For 9 films that contain oxygen, electron affinity and band gap were calculated with RPBE using GPAW 26.7.0. The results are listed below. All structures had been relaxed with PBEsol before these calculations.

<table>
<tr><th>crystal</th><th>crystal structure</th><th>film</th><th>electron affinity (eV)</th><th>band gap (eV)</th></tr>
<tr><td>HfTiO4(010)</td><td>P2_12_12</td><td>7.6 Å</td><td>3.773</td><td>2.6</td></tr>
<tr><td>AgIO4(100)</td><td>I-42m</td><td>5.2 Å</td><td>5.572</td><td>1.2</td></tr>
<tr><td>Li2GeO3(110)</td><td>Cmc2_1</td><td>14.3 Å</td><td>2.062</td><td>3.5</td></tr>
<tr><td>SiO2(0001)</td><td>P3_221</td><td>5.4 Å</td><td>4.199</td><td>3.7</td></tr>
<tr><td>AlGa3O6(100)</td><td>–</td><td>12 Å, Al at the surface</td><td>4.124</td><td>2.6</td></tr>
<tr><td>LiTaO3(11-20)</td><td>R3c</td><td>5.1 Å</td><td>2.310</td><td>3.8</td></tr>
<tr><td>TaNO(100)</td><td>C2/m</td><td>12.4 Å</td><td>4.657</td><td>2.1</td></tr>
<tr><td>GeSnO4(010)</td><td>Cmmm</td><td>9.8 Å</td><td>5.968</td><td>1.0</td></tr>
<tr><td>Al2O3(0001)</td><td>R-3c</td><td>8.7 Å</td><td>1.610</td><td>4.8</td></tr>
</table>

Al2O3(0001) has the largest band gap, 4.8 eV, and GeSnO4(010) the smallest, 1.0 eV. The table shows a tendency for band gap to be smaller where electron affinity is larger. An exception: SiO2(0001) has an electron affinity of 4.199 eV against 3.773 eV for HfTiO4(010), so the larger value, but a band gap of 3.7 eV against 2.6 eV, which is larger.